Calculated formation energy and maximum zone-centre phonon frequency without LO shift for crystals of space group P4/mmm

We calculate the formation energy and maximum zone-centre phonon frequency without LO shift of 14 crystals of space group P4/mmm with PBE in the unnamed plane-wave code and collect the values in the table below.

\begin{tabular}{lrr}
\hline
crystal & formation energy (eV/atom) & max. phonon at Γ, no LO shift (cm⁻¹) \\
\hline
Ge2TeS & -0.047 & 106.07 \\
SrEuSe2 & -2.049 & 150.50 \\
CaZr2SnSe6 & -0.911 & 253.46 \\
NbAlCo2 & -0.355 & 335.80 \\
CaZr2SnS6 & -1.141 & 426.98 \\
ZrNbN2 & -1.332 & 506.11 \\
Ta3NbO8 & -2.292 & 565.50 \\
Sr2SnPbO6 & -1.845 & 674.19 \\
KNb2AlO6 & -2.166 & 708.06 \\
Sr2HfPbO6 & -2.425 & 725.66 \\
Y2TiAlO6 & -3.033 & 727.74 \\
SrZr3Pb2O9 & -2.697 & 732.02 \\
CaZr2SnO6 & -2.714 & 758.53 \\
NaTa3Zn2O10 & -2.080 & 882.11 \\
\hline
\end{tabular}

The table shows a tendency for the maximum zone-centre phonon frequency without LO shift to decrease as the formation energy increases. Compare CaZr2SnS6 with SrEuSe2: CaZr2SnS6 has the higher formation energy (−1.141 eV/atom versus −2.049 eV/atom) but the higher maximum zone-centre phonon frequency without LO shift (426.98 cm⁻¹ versus 150.50 cm⁻¹). Likewise, NaTa3Zn2O10 shows a higher formation energy than Sr2HfPbO6 (−2.080 eV/atom versus −2.425 eV/atom) and still has a maximum zone-centre phonon frequency without LO shift (882.11 cm⁻¹) that is higher than that of Sr2HfPbO6 (725.66 cm⁻¹). SrEuSe2 and NaTa3Zn2O10 have nearly the same formation energy (−2.049 eV/atom and −2.080 eV/atom) but clearly different maximum zone-centre phonon frequencies without LO shift (150.50 cm⁻¹ and 882.11 cm⁻¹).